With r2SCAN in the unnamed plane-wave code, the mean nearest-neighbour distance and work function were calculated for 11 films that contain gold. The results are listed in the table.

```
crystal         crystal structure                     film  mean nearest-neighbour distance (Å)  work function (eV)
CoAuSi2(100)               Pmn2_1                    3.5 Å                                2.216               4.777
SrZnAu5(100)                    –  11 Å, Au at the surface                                2.798               4.528
Nb2Au3(110)                I4/mmm                    8.1 Å                                2.817               4.442
AuSn2Sb2(010)                   –  12 Å, Sb at the surface                                2.905               4.519
Cu3Au(111)             Cu3Au type                   10.7 Å                                2.594               4.902
Hf2Au(110)                      –   9 Å, Au at the surface                                2.877               3.996
AgAu2Pt3(100)                  C2                    4.6 Å                                2.739               5.384
CuAu3(311)             Cu3Au type                    7.2 Å                                2.638               4.945
Hf4CdAu(110)                    –   9 Å, Cd at the surface                                2.869               4.283
AuSn4(010)                      –  12 Å, Sn at the surface                                2.845               4.086
Al3Ni2Au3(110)               P4mm                    9.2 Å                                2.535               4.709
```

At the top of the range in work function stands AgAu2Pt3(100), with 5.384 eV. At the bottom stands Hf2Au(110), with 3.996 eV. When the crystals are compared, a larger mean nearest-neighbour distance is usually matched by a smaller work function. Against this tendency, the work function of AuSn2Sb2(010) (4.519 eV) is larger than that of AuSn4(010) (4.086 eV), although AuSn2Sb2(010) has a larger mean nearest-neighbour distance (2.905 Å against 2.845 Å).